Each row gives the maximum atomic spin moment and maximum gap near the Fermi level of one of 6 point defects in crystals that contain zinc, as calculated with LDA in VASP 6.6.1. All calculations use structures relaxed earlier with PBE.

| crystal | crystal structure | defect | max. spin moment of an atom (μB) | max. gap near the Fermi level (eV) |
|---|---|---|---|---|
| ZnO | wurtzite | N-doped, cell of 36 atoms | 0.258 | 0.5 |
| NaYZnN2 | I4mm | Au-doped, cell of 25 atoms | 0.259 | 0.7 |
| MgZnO2 | Pmn2_1 | Mg vacancy, cell of 31 atoms | 0.280 | 1.9 |
| ZnBeO2 | I-42d | Zn vacancy, cell of 31 atoms | 0.368 | 2.4 |
| ZnCdGe2O6 | R3 | Ge vacancy (site 1 of 2), cell of 39 atoms | 0.426 | 1.3 |
| ZnCdTe2 | P3m1 | 25% Mn, +2% biaxial strain in the (0001) plane | 4.150 | 0.4 |

Of all entries, ZnCdTe2 with 25% Mn has the largest maximum atomic spin moment, at 4.150 μB, and N-doped ZnO the smallest, at 0.258 μB. Here maximum gap near the Fermi level and maximum atomic spin moment vary without a clear connection.